The values in this table are density and volume per atom for 11 crystals of three elements, calculated in UPET 0.3.1 at the PET-MAD-S 1.6 level. The mean atomic mass column comes from the chemical formula alone, not from the calculations.

| crystal | structure | density (g/cm³) | volume per atom (Å³) | mean atomic mass (u) |
|---|---|---|---|---|
| AlCoW | P3_112 | 11.18 | 13.36 | 90 |
| Au5Pd3Sn8 | P-3m1 | 10.74 | 21.77 | 141 |
| HfCo6Ge6 | P6/mmm | 9.68 | 12.78 | 74 |
| TiMo3Ge8 | Pm | 8.04 | 15.78 | 76 |
| TaSi3C4 | P3m1 | 5.76 | 11.29 | 39 |
| In5Sb2As3 | C2 | 5.61 | 30.86 | 104 |
| Zr6Al16Co7 | Fm-3m | 5.38 | 14.82 | 48 |
| W2Se3O3 | Cmm2 | 4.87 | 27.80 | 82 |
| B4AsN3 | P-43m | 4.27 | 7.78 | 20 |
| Sc3BN4 | I4/mmm | 3.99 | 10.50 | 25 |
| InHF2 | P4/mmm | 3.94 | 16.19 | 38 |

At the top end of the volume per atom column sits In5Sb2As3 with 30.86 Å³. At the bottom end sits B4AsN3 with 7.78 Å³. The volume per atom and the mean atomic mass broadly move together here. A larger volume per atom usually means a higher mean atomic mass, though not in every case. InHF2 goes against this. Its volume per atom is larger than that of AlCoW (16.19 Å³ against 13.36 Å³), yet its mean atomic mass is lower (38 u against 90 u).